The 12 crystals of space group I4/mmm in the following table were each treated with SevenNet-0 in SevenNet, and the table shows the calculated mean nearest-neighbour distance and density.

| crystal | mean nearest-neighbour distance (Å) | density (g/cm³) |
|---|---|---|
| Sr2Bi | 3.420 | 5.3 |
| Sn3Te2Se | 3.059 | 6.1 |
| TlCu2Te2 | 2.824 | 7.8 |
| Na2HgSe2 | 2.693 | 4.4 |
| TlCu2Se2 | 2.664 | 7.6 |
| NiCu2Ag | 2.634 | 9.3 |
| TlCu2S2 | 2.552 | 6.8 |
| LaMn2Si2 | 2.538 | 5.9 |
| Sr2IrO4 | 2.139 | 7.2 |
| ZrTi2N3 | 2.119 | 5.9 |
| YNi2B2C | 1.861 | 6.1 |
| Hf2Si3N5 | 1.843 | 8.5 |

Of the crystals in the table, Sr2Bi has the largest mean nearest-neighbour distance (3.420 Å) and Hf2Si3N5 the smallest mean nearest-neighbour distance (1.843 Å). Knowing the density of a crystal in this table tells us little about its mean nearest-neighbour distance. The mean nearest-neighbour distance increases steadily along the series TlCu2S2 2.552 Å, TlCu2Se2 2.664 Å, TlCu2Te2 2.824 Å, in which a single element is replaced by the next one down its group.